Results for crystals that contain aluminium: electronic permittivity and elastic constant C33

Below are 11 crystals that contain aluminium with their electronic permittivity and elastic constant C33, each calculated with PBEsol using VASP.

| crystal | structure | electronic relative permittivity | C33 (GPa) |
|---|---|---|---|
| AlF3 | ReO3 type | 1.9 | 204 |
| ScAl2GaO6 | P-3m1 | 4.0 | 341 |
| LaScAl2O6 | P-3m1 | 4.2 | 280 |
| BeAl2SiN4 | I-42m | 4.6 | 337 |
| Al2Ga3InN6 | P31m | 5.7 | 349 |
| YAlN2 | R3m | 6.5 | 311 |
| Al2CdTe4 | P-42m | 8.5 | 43 |
| Sc2Al2InN5 | R-3m | 8.6 | 479 |
| Al5As4P | I-4 | 9.3 | 112 |
| Sc3Al2InN6 | P3m1 | 9.3 | 470 |
| Al2InAsP2 | P3m1 | 9.6 | 145 |

We see no clear trend linking the electronic permittivity to the elastic constant C33 in this set.

Whether all of these crystals can actually be made is not something these calculations tell us. Some exist only on paper.